We begin with a table of 15 point defects in crystals that contain aluminium and their change in volume per atom and distance to the site's neighbours. The values come from calculations with SevenNet-0, carried out in SevenNet 0.13.0.

```
crystal      crystal structure                                                              defect  change in volume (%)  mean distance to neighbours (Å)
Al6Cu2Pt                 P-3m1                                                            4.17% Si                  −0.7                           2.4723
Al2Cu             antifluorite                                                            12.5% Co                  −0.2                           2.4352
Al7Cu                     C2/m                   14.3% Si, −3.6% biaxial strain in the (001) plane                  −0.7                           2.7866
GaAlP2                   P-4m2                                          Hg-doped, cell of 32 atoms                   1.4                           2.5429
Al2In3As5                 Imm2                                          Sn-doped, cell of 30 atoms                   0.3                           2.6927
AlIn3SbAsP2                 Pm                                                            8.33% Zn                  −1.9                           2.5297
AlIn3P4                  P-42m                   12.5% Se, −2.4% biaxial strain in the (001) plane                   1.1                           2.6348
InAlSb2                    R3m  Cd-doped, −1% biaxial strain in the (0001) plane, cell of 28 atoms                  −0.3                           2.8063
Zr2HfAlC4                 Pmmm                                                              25% Nb                  −2.3                           2.2637
AlBSb2                     R3m                                          Ge-doped, cell of 28 atoms                   4.4                           2.7496
Al2SbAs                    R3m                                          Ga-doped, cell of 28 atoms                  −0.1                           2.5948
Al4C3                     R-3m                                          Hg-doped, cell of 28 atoms                   3.7                           2.3034
AlHO2                     Pa-3                                           F-doped, cell of 32 atoms                   3.5                           1.4036
Al2FeB6                   R-3m                                                            12.5% Ge                   3.1                           2.4593
AlGaInBSb4                  Cm                                          Si-doped, cell of 32 atoms                  −0.3                           2.7061
```

No clear connection between the change in volume per atom and the distance to the site's neighbours can be seen among the crystals listed. The distance to the site's neighbours of Cd-doped InAlSb2, 2.8063 Å, is the largest in the table, while that of F-doped AlHO2, 1.4036 Å, is the smallest.